The table below collects the minimum direct gap, effective electron mass and mean nearest-neighbour distance of 10 crystals that contain zinc, all of which were calculated with AM05 in SIESTA.

```
crystal       structure  minimum direct gap (eV)  electron mass (mₑ)  mean nearest-neighbour distance (Å)
RbZn2BH2O3          R32                      4.5                0.64                               1.6454
ZnPb3Te3Se          R3m                      1.0                0.52                               2.8525
ZnBeS2              R3m                      3.5                0.38                               2.1625
Mg4ZnCdO6         P-3m1                      2.2                0.34                               2.1444
Zn4SiS6              Cc                      1.7                0.24                               2.2563
Zn2SeS            P-4m2                      1.8                0.14                               2.3605
Zn5TeSe2S2        I-4m2                      1.2                0.12                               2.4347
ZnSnO3           I4/mcm                      0.6                0.10                               2.0764
ZnSe        zinc blende                      1.4                0.10                               2.4683
ZnCdTe2           P-4m2                      0.9                0.07                               2.7222
```

- Of all the crystals listed, RbZn2BH2O3 shows the largest effective electron mass (0.64 mₑ), while the smallest effective electron mass belongs to ZnCdTe2 (0.07 mₑ).
- As a rough tendency, rather than a strict rule, the effective electron mass is larger for those crystals whose minimum direct gap is larger.
- Zn2SeS runs against this tendency: its minimum direct gap of 1.8 eV is larger than that of ZnPb3Te3Se (1.0 eV), yet its effective electron mass, 0.14 mₑ, is smaller than the 0.52 mₑ found for ZnPb3Te3Se.

It should be kept in mind that such calculations do not establish whether every one of these crystals can be synthesised, and some are known only as hypothetical structures.